## Volume per atom and effective electron mass across crystals of four elements

So we have 8 crystals of four elements. For each, the table shows the volume per atom and effective electron mass, calculated with HSEsol. The code was the unnamed code.

| crystal | volume per atom (Å³) | electron mass (mₑ) |
|---|---|---|
| LiAl2AgS4 (I-4) | 20.05 | 0.327 |
| LiAl2AgTe4 (I-4) | 29.42 | 0.252 |
| LiAl2AgSe4 (I-4) | 23.29 | 0.203 |
| ZnGaCuS3 (Cm) | 18.68 | 0.197 |
| Ga2Cu2SeS3 (C2) | 19.03 | 0.171 |
| GaCuSeS (Cc) | 19.78 | 0.150 |
| Ga2Cu2Se3S (C2) | 20.56 | 0.131 |
| MgZnGe2As4 (I-4) | 23.14 | 0.080 |

Which crystal has the largest effective electron mass? That's LiAl2AgS4, at 0.327 mₑ. The smallest belongs to MgZnGe2As4, at 0.080 mₑ. The volume per atom doesn't tell you much about the effective electron mass here. They aren't related in any clear way. Average the effective electron mass over the 3 crystals that contain lithium. You get 0.261 mₑ. Over the rest, 0.146 mₑ.